For 6 crystals of space group Pn-3m that contain selenium, we calculated the band gap and lattice parameter a with r2SCAN as implemented in GPAW. The mean atomic mass in the table is not a result of the calculations. It follows directly from the chemical formula.

| crystal | mean atomic mass (u) | band gap (eV) | a (Å) |
|---|---|---|---|
| Li2Se | 30.95 | 3.0 | 5.513 |
| Na2Se | 41.65 | 1.9 | 6.252 |
| Cu2Se | 68.69 | 1.9 | 5.175 |
| Ag2Se | 98.24 | 1.7 | 5.652 |
| In2Se | 102.87 | 0.0 | 6.726 |
| Au2Se | 157.64 | 2.0 | 5.555 |

The largest lattice parameter a in the table belongs to In2Se, at 6.726 Å, and the smallest lattice parameter a to Cu2Se, at 5.175 Å. Crystals with a larger band gap tend to have a smaller lattice parameter a.

Au2Se and Cu2Se run against this tendency. Au2Se has the larger band gap of the two (2.0 eV against 1.9 eV), yet its lattice parameter a is larger (5.555 Å against 5.175 Å). The series Cu2Se 5.175 Å, Ag2Se 5.652 Å, Au2Se 5.555 Å replaces one element by the next one down its group. The lattice parameter a does not follow this order in a single direction.